The maximum shift of a host atom and outward shift of the neighbours in this table belong to 15 point defects in crystals that contain selenium and result from calculations with PET-OMat-S in UPET 0.3.1.

| crystal | crystal structure | defect | max. shift of a host atom (Å) | mean outward shift of neighbours (Å) |
|---|---|---|---|---|
| MgZnSe2 | P3m1 | Zn vacancy, −0.8% biaxial strain in the (0001) plane, cell of 35 atoms | 0.26 | −0.1 |
| Mg6TeSe3S2 | P3m1 | Se vacancy (site 3 of 3), cell of 47 atoms | 0.32 | −0.2 |
| GeSb2Se4 | R-3m | Ge-on-Sb antisite, +1.5% biaxial strain in the (0001) plane, cell of 28 atoms | 0.37 | −0.2 |
| Na3SbSe3 | P2_13 | Se-on-Sb antisite, cell of 28 atoms | 0.18 | 0.1 |
| ZnCdSeS | P3m1 | Se vacancy (next to 4 Cd), cell of 31 atoms | 0.73 | −0.2 |
| GeSn2Se6 | – | Sn-on-Se antisite (next to 1 Ge and 2 Sn), sheet, cell of 27 atoms | 0.62 | 0.3 |
| SnSeS | Imma | Se-on-S antisite, cell of 24 atoms | 0.03 | 0.0 |
| ZrHfSe4 | R-3m | Zr vacancy, cell of 23 atoms | 1.50 | 0.0 |
| Al2SeS | – | Al-on-Se antisite, sheet, cell of 36 atoms | 0.47 | 0.4 |
| Hg3AsSe3SI | P6_3mc | I vacancy, cell of 35 atoms | 0.22 | 0.2 |
| Zr2As3Se | P4mm | As-on-Se antisite, cell of 24 atoms | 0.03 | 0.0 |
| SnPb2Se3 | P-3m1 | Sn vacancy, cell of 23 atoms | 0.08 | 0.0 |
| Li4PbSe2I2 | P4/mmm | Pb-on-I antisite (8-fold site), cell of 36 atoms | 0.12 | 0.1 |
| ZnSe | zinc blende | Zn vacancy, cell of 31 atoms | 0.09 | −0.1 |
| ZrSeS | – | S vacancy, sheet, cell of 35 atoms | 0.43 | 0.4 |

The mean maximum shift of a host atom is 0.65 Å for the 3 crystals that contain zirconium and 0.29 Å for the rest. The outward shift of the neighbours goes up and down with no clear dependence on the maximum shift of a host atom.